# A look at substitution energy and distance to the site's neighbours in arsenic-doped crystals

Here are 12 arsenic-doped crystals, with their substitution energy and distance to the site's neighbours as calculated with r2SCAN+D3(BJ) using the unnamed plane-wave code.

```
crystal	crystal structure	defect	substitution energy (eV)	mean distance to neighbours (Å)
SbTe	P-3m1	As-doped, cell of 48 atoms	0.434	2.9996
NbS2	CdI2 type	As-doped, cell of 27 atoms	1.660	2.5831
NbMoS4	Cm	As-doped, cell of 36 atoms	2.112	2.5718
Hf2PtS6	P-3m1	As-doped, cell of 36 atoms	3.083	2.6379
ZrHf2Se4S2	Cm	As-doped, cell of 27 atoms	2.724	2.6536
Sb2Se3	Pnma	As-doped, cell of 40 atoms	1.375	2.6949
In2S3	R-3c	As-doped, cell of 30 atoms	2.440	2.7139
ZrHf2S6	P-3m1	As-doped, cell of 36 atoms	3.038	2.6954
HfTe2	CdI2 type	As-doped, cell of 27 atoms	0.781	2.6120
HfNb3O6	R-3	As-doped, cell of 40 atoms	6.951	2.5022
Mo2Te3Se	P3m1	As-doped, cell of 24 atoms	1.184	2.5288
Bi2S2O	Cmme	As-doped, cell of 30 atoms	1.831	2.8571
```

Knowing the distance to the site's neighbours of a crystal here says little about its substitution energy. As-doped HfNb3O6 tops the list for substitution energy with 6.951 eV, while As-doped SbTe comes last with 0.434 eV. Split the table in two. The 3 crystals that contain tellurium average 0.800 eV in substitution energy, the remainder 2.802 eV. The defects are taken as neutral, with energies for atoms exchanged with the pure elements.